**Table of calculated formation energy, maximum zone-centre phonon frequency without LO shift and minimum optical phonon frequency for crystals of space group F222**

For 8 crystals of space group F222, the formation energy, maximum zone-centre phonon frequency without LO shift and minimum optical phonon frequency were calculated with MACE-MPA-0. The calculations were performed with MACE 0.3.16, and the results are collected in the table.

```
crystal,formation energy (eV/atom),"max. phonon at Γ, no LO shift (cm⁻¹)",min. optical phonon at Γ (cm⁻¹)
NbNiSi2Ge2,-0.1337,287.51,-33
GaIn3Te2Se2,-0.3354,208.66,-54
ScTaGe4,-0.3490,282.61,77
ScVSi4,-0.3724,408.81,145
HfMoSi4,-0.4012,340.78,124
ZrMoSi4,-0.4159,369.37,140
VMoSi4,-0.4713,425.42,174
TiNbSi4,-0.5633,383.30,183
```

The formation energy ranges from −0.5633 eV/atom for TiNbSi4 to −0.1337 eV/atom for NbNiSi2Ge2. In general, a higher minimum optical phonon frequency is accompanied by a lower formation energy. Counter to this tendency, the formation energy of NbNiSi2Ge2 (−0.1337 eV/atom) is higher than that of GaIn3Te2Se2 (−0.3354 eV/atom), even though the minimum optical phonon frequency of NbNiSi2Ge2 is higher (−33 cm⁻¹ vs −54 cm⁻¹). Imaginary phonon frequencies are listed as negative numbers in the table. Their presence shows that the structure is not stable in the given form.